### Crystals that contain germanium: shear modulus, density and minimum optical phonon frequency

I calculated the shear modulus, density and minimum optical phonon frequency of 12 crystals that contain germanium with PET-OMat-S in UPET 0.3.1, and the table below lists the results.

```
crystal        structure  shear modulus (GPa)  density (g/cm³)  min. optical phonon at Γ (cm⁻¹)
Ge6Te3Se2S          C2/m                31.76            5.704                             -110
Fe2SiGe             P2_1               107.91            7.486                              150
Ti3Mo3SiGe2        P-62m                73.51            7.162                              115
TiNiSiGe          Pmn2_1                47.73            6.199                               73
Pd8Si3Ge              Pm                38.05            9.462                               60
Ni8Si7Ge              Pm                59.53            6.231                               99
CrFeCo4Ge2          R-3m                77.93            8.554                              128
Mn4SiGe3              R3                85.61            7.341                              134
Mn3Ni3Ge2           Amm2                60.28            8.540                               95
Pd5RuGe3            Amm2                36.63           10.212                               34
CoNi2PtSi2Ge2         Pm                64.23            8.731                              105
NaGe5            P-42_1m                27.66            4.934                               32
```

The highest shear modulus here belongs to Fe2SiGe, at 107.91 GPa. At the other end is NaGe5, with 27.66 GPa. Where the shear modulus is higher, the minimum optical phonon frequency tends to be higher too, with some exceptions. An exception I find is Ge6Te3Se2S, whose shear modulus (31.76 GPa) is higher than that of NaGe5 (27.66 GPa) while its minimum optical phonon frequency (-110 cm⁻¹) is lower than that of NaGe5 (32 cm⁻¹). Averaged over the 7 crystals that contain silicon, the shear modulus is 68.08 GPa. For the rest it is 46.85 GPa.

I list imaginary phonon frequencies as negative numbers in the table. Where one appears, the structure is not stable in the form given here.